# A table of mean nearest-neighbour distance and band gap for sheets that contain silicon

We calculated the mean nearest-neighbour distance and band gap of 7 sheets that contain silicon using PBE as implemented in GPAW. The table below collects the values.

```
crystal,mean nearest-neighbour distance (Å),band gap (eV)
SiSnTe2S2,2.52,0.0
SiTe2,2.73,0.0
SiSe2,2.49,0.5
Cr2Si2Te5S,2.43,0.6
Mg2SiSe6S,2.41,1.4
Si3AsP2,2.31,1.7
SiS2,2.15,3.4
```

Among the 3 crystals that contain tellurium, the band gap averaged 0.2 eV, against 1.8 eV among the rest. The band gap and the mean nearest-neighbour distance tended to move in opposite directions in this table.